# The longitudinal speed of sound and formation energy of crystals that contain aluminium

The table lists 8 crystals that contain aluminium with their longitudinal speed of sound and formation energy. All values were calculated with PET-OMat-S+D3(BJ) in UPET.

| crystal | structure | longitudinal speed of sound (km/s) | formation energy (eV/atom) |
|---|---|---|---|
| Al2In4As3P3 | Cm | 4.81 | -0.2555 |
| AlGaInAs3 | P1 | 4.68 | -0.2816 |
| AlGa2In2AsP4 | Cm | 5.32 | -0.3171 |
| AlGaIn2P4 | P-4m2 | 5.48 | -0.3250 |
| Al4SeC2S | I-4 | 7.91 | -0.5314 |
| SrAlGeH | P3m1 | 5.18 | -0.5474 |
| ScAlInN3 | C2/m | 8.01 | -1.0353 |
| Y4AlGaN6 | R3 | 5.94 | -1.3602 |

As a tendency, the formation energy is lower in crystals whose longitudinal speed of sound is higher. AlGaIn2P4 and SrAlGeH break the tendency. With 5.48 km/s, AlGaIn2P4 has a higher longitudinal speed of sound than SrAlGeH, which has 5.18 km/s. Yet the formation energy of AlGaIn2P4, -0.3250 eV/atom, is higher than that of SrAlGeH, -0.5474 eV/atom. The formation energy is highest for Al2In4As3P3 (-0.2555 eV/atom) and lowest for Y4AlGaN6 (-1.3602 eV/atom). Whether every crystal in this list can be made is not shown by these calculations. Some are known only on paper.